# Calculated formation energies for crystals of space group Cm

Calculations with r2SCAN+D3(BJ) in VASP 6.6.1 give the formation energies of the 15 crystals of space group Cm shown in the table. The mean atomic mass is not a result of the calculations. It follows directly from the chemical formula. Calculations of this type do not establish that all of these crystals can be made, and some have never been more than a model.

| crystal | formation energy (eV/atom) | mean atomic mass (u) |
|---|---|---|
| Ga3In3Te2Se4 | -0.555 | 93.7 |
| BiSbS3 | -0.387 | 85.4 |
| Bi3SbTe5S | -0.249 | 141.9 |
| TaMo3Se8 | -0.791 | 91.7 |
| WMoS4 | -1.019 | 68.0 |
| ReMoTe4 | -0.082 | 132.1 |
| ZrSnSe2S2 | -1.052 | 72.0 |
| HfWSe4 | -0.881 | 113.0 |
| Bi5SbTe2S7 | -0.406 | 109.8 |
| BiSb3Te4Se2 | -0.236 | 124.3 |
| Hf2TeSeS2 | -1.565 | 104.6 |
| Hf2TiSe3S3 | -1.629 | 82.0 |
| Sn3Se5S | -0.459 | 87.0 |
| NbW3S8 | -1.053 | 75.1 |
| W2MoSeS5 | -0.944 | 78.1 |

A higher mean atomic mass mostly goes with a higher formation energy in this table. An exception: HfWSe4 has a higher mean atomic mass than BiSbS3 (113.0 u and 85.4 u), but the formation energy of HfWSe4, -0.881 eV/atom, is lower than that of BiSbS3, -0.387 eV/atom.

The tendency fails for Hf2TeSeS2 and W2MoSeS5 too. Although the mean atomic mass of Hf2TeSeS2, 104.6 u, is higher than that of W2MoSeS5, 78.1 u, the formation energy of Hf2TeSeS2, -1.565 eV/atom, is lower than that of W2MoSeS5, -0.944 eV/atom. Of all entries, ReMoTe4 has the highest formation energy (-0.082 eV/atom) and Hf2TiSe3S3 the lowest (-1.629 eV/atom).